### Films that contain silicon: mean nearest-neighbour distance, surface energy and work function

For 13 films that contain silicon, the mean nearest-neighbour distance, surface energy and work function given below were calculated with r2SCAN using VASP.

```
crystal          crystal structure    film  mean nearest-neighbour distance (Å)  surface energy (J/m²)  work function (eV)
CoNiSi2(010)                Pmn2_1  10.3 Å                                 2.25                  2.854               5.012
TiIrSi2(010)                Pmc2_1   4.6 Å                                 2.42                  1.515               4.885
NiPdSi2(110)                  Pmm2   4.6 Å                                 2.34                  0.881               4.867
Si7C(100)                     C2/m   3.7 Å                                 2.15                  0.540               4.806
Ti2PdPtSi2(100)             Pmn2_1   7.6 Å                                 2.45                  2.370               4.556
Ti2NiIrSi2(100)             Pmn2_1   7.4 Å                                 2.37                  2.630               4.550
ZrSiS(100)                  P4/nmm   5.3 Å                                 2.56                  1.879               4.452
Ti2SiGe(100)                Pmn2_1   3.7 Å                                 2.52                  1.769               4.377
MoSiGe(010)                   Fdd2   6.6 Å                                 2.52                  1.623               4.259
WMo2Si6(001)                  C222  13.2 Å                                 2.51                  2.051               4.144
NbSi2(0001)                 P6_422  11.0 Å                                 2.58                  2.420               4.055
BaAlSi(11-20)                P-6m2   6.4 Å                                 2.76                  0.851               3.074
CaSi2(11-20)                  R-3m   5.7 Å                                 2.50                  1.109               2.598
```

Mean nearest-neighbour distance and work function tend to move in opposite directions, a larger mean nearest-neighbour distance mostly going with a smaller work function. The tendency does not hold for ZrSiS(100) and CaSi2(11-20): the mean nearest-neighbour distance of ZrSiS(100) is larger (2.56 Å against 2.50 Å), while its work function is larger (4.452 eV against 2.598 eV). Of the crystals listed, BaAlSi(11-20) has the largest mean nearest-neighbour distance (2.76 Å) and Si7C(100) the smallest mean nearest-neighbour distance (2.15 Å). The mean nearest-neighbour distance of Ti2SiGe(100) (2.52 Å) is close to that of CaSi2(11-20) (2.50 Å), while the work function is 4.377 eV and 2.598 eV respectively.